# Computed minimum optical phonon frequency, maximum zone-centre phonon frequency without LO shift and reflectance at 589 nm of selected crystals of two elements

The following entries cover 9 crystals of two elements. Their minimum optical phonon frequency, maximum zone-centre phonon frequency without LO shift and reflectance at 589 nm are calculated values, obtained with r2SCAN in VASP 6.6.1.

\begin{tabular}{lrrrr}
\hline
crystal & structure & min. optical phonon at Γ (cm⁻¹) & max. phonon at Γ, no LO shift (cm⁻¹) & reflectance at 589 nm (\%) \\
\hline
SiO2 & P3\_221 & 132.5 & 1166.06 & 4.5 \\
Al4C3 & R-3m & 180.4 & 886.13 & 23.1 \\
AlN & wurtzite & 249.9 & 742.09 & 12.1 \\
WSi2 & P6\_222 & 161.5 & 420.56 & 55.0 \\
MoSi2 & P6\_222 & 199.3 & 417.70 & 54.9 \\
TiS2 & Fd-3m & 31.2 & 386.27 & 44.2 \\
NiGe & Pnma & 103.4 & 279.07 & 55.2 \\
Pd3Sn & Cu3Au type & 106.7 & 198.33 & 68.9 \\
PbTe & NiAs type & -28.0 & 107.78 & 58.8 \\
\hline
\end{tabular}

In this table the highest reflectance at 589 nm belongs to Pd3Sn (68.9 %) and the lowest to SiO2 (4.5 %). Crystals with a higher reflectance at 589 nm tend to have a lower maximum zone-centre phonon frequency without LO shift, although the relation is not strict. The tendency does not hold for WSi2 and TiS2. With a reflectance at 589 nm of 55.0 %, WSi2 exceeds TiS2 (44.2 %), while its maximum zone-centre phonon frequency without LO shift of 420.56 cm⁻¹ is higher than the 386.27 cm⁻¹ of TiS2.

An imaginary phonon frequency is listed here as a negative number. Its presence shows that the structure, as given, is not stable.